I calculated the band gaps of 10 crystals that contain barium with HSE03 in the unnamed code, and the results are in the table below. The crystal structures were relaxed beforehand with a different method, r2SCAN. The mean atomic mass needs no calculation of this kind, since it follows from the formula of each crystal.

```
crystal	structure	band gap (eV)	mean atomic mass (u)
BaHf2PbO6	P4/mmm	4.50	79.75
BaZr2PbO6	P4/mmm	4.38	62.30
BaSrTi2O6	Pmma	2.98	41.67
BaTiO3	cubic perovskite	2.92	46.64
BaTiAl2O6	R32	2.62	33.52
BaSn2PbO6	P4/mmm	2.62	67.79
Ba3Zr2S7	I4/mmm	1.08	68.24
BaGe2PbO6	P4/mmm	0.53	58.58
BaIn2	Imma	0.00	122.32
BaNaSnBiO6	F-43m	0.00	58.40
```

In this table, the band gap and the mean atomic mass are not related in any clear way. Keep in mind that these calculations say nothing about whether each crystal can actually be made. Some of them are known only on paper.